Calculated surface energy, electron affinity and mean nearest-neighbour distance across films that contain oxygen

The unnamed code was used to compute the surface energy, electron affinity and mean nearest-neighbour distance of 19 films that contain oxygen with HSE06. The table collects the results.

```
crystal         crystal structure    film  surface energy (J/m²)  electron affinity (eV)  mean nearest-neighbour distance (Å)
LaZnPO(100)                P4/nmm  10.0 Å                   0.95                   2.488                                 2.35
SrCa4O5(010)                 C2/m   5.1 Å                   1.65                   1.439                                 2.29
Pb3O4(100)                   Pbam  10.2 Å                   0.23                   4.277                                 2.20
Sr2SnO4(110)                 Cmce   5.2 Å                   1.09                   1.699                                 2.11
Ca2SnO4(100)                 Pbam   5.7 Å                   1.68                   3.393                                 2.10
YTaO4(110)                   C2/c  14.2 Å                   1.11                   1.021                                 1.95
BaMoO4(001)                I4_1/a   9.5 Å                   0.36                   2.378                                 1.92
TaGaO4(010)                  P2/c  16.7 Å                   1.38                   3.695                                 1.90
Zn2GaNO2(100)              Cmc2_1   4.8 Å                   0.88                   3.091                                 1.90
CuScO2(11-20)                R-3m   4.8 Å                   1.21                   1.565                                 1.88
Ga2O3(010)                   Pbcn   5.0 Å                   1.46                   4.633                                 1.87
TeO2(100)              P2_12_12_1   8.6 Å                   0.47                   3.652                                 1.86
ZnGeO3(10-11)                 R-3  16.5 Å                   1.40                   4.506                                 1.85
CaMoO4(101)                I4_1/a   9.5 Å                   0.54                   1.862                                 1.85
CaWO4(101)                 I4_1/a   4.7 Å                   0.40                   1.700                                 1.85
SrCoGe2O6(001)               C2/c   7.9 Å                   0.80                   2.621                                 1.83
ScVO4(001)                 I4_1/a  10.6 Å                   0.52                   4.800                                 1.77
CaO2(010)                    C2/c   5.3 Å                   1.42                   1.152                                 1.73
Ba2CuP2O8(001)               C2/m  19.8 Å                   0.33                   3.076                                 1.73
```

The surface energy and the mean nearest-neighbour distance show no clear link in this table. At the top for surface energy stands Ca2SnO4(100), with 1.68 J/m². At the bottom stands Pb3O4(100), with 0.23 J/m².